I ran HSE06 calculations in VASP for 9 crystals of three elements, and the table gives the resulting longitudinal speed of sound, minimum direct gap and Poisson's ratio.

```
crystal,structure,longitudinal speed of sound (km/s),minimum direct gap (eV),Poisson's ratio
Cs2PtCl6,Fm-3m,2.09,3.598,0.266
CsPbBr3,cubic perovskite,2.62,2.311,0.310
MgCdTe2,P-4m2,3.48,2.302,0.337
HfIrSb,half-Heusler,4.67,1.848,0.292
AlAgS2,P3m1,5.32,2.958,0.315
KTaO3,Cmmm,6.03,4.246,0.301
TaAgO3,cubic perovskite,6.39,3.685,0.299
LaAlO3,R-3c,7.15,5.544,0.284
KTaO3,cubic perovskite,7.53,4.160,0.235
```

Of the crystals listed, LaAlO3 has the largest minimum direct gap, at 5.544 eV, while HfIrSb has the smallest, at 1.848 eV. There is a general tendency for the minimum direct gap to be larger in crystals whose longitudinal speed of sound is higher, with some departures. Compare HfIrSb with Cs2PtCl6. The longitudinal speed of sound is 4.67 km/s for HfIrSb and 2.09 km/s for Cs2PtCl6, so it is higher for HfIrSb, yet the minimum direct gap of HfIrSb, 1.848 eV, is smaller than the 3.598 eV of Cs2PtCl6. The 4 crystals that contain oxygen have a mean minimum direct gap of 4.409 eV, against 2.603 eV for the others.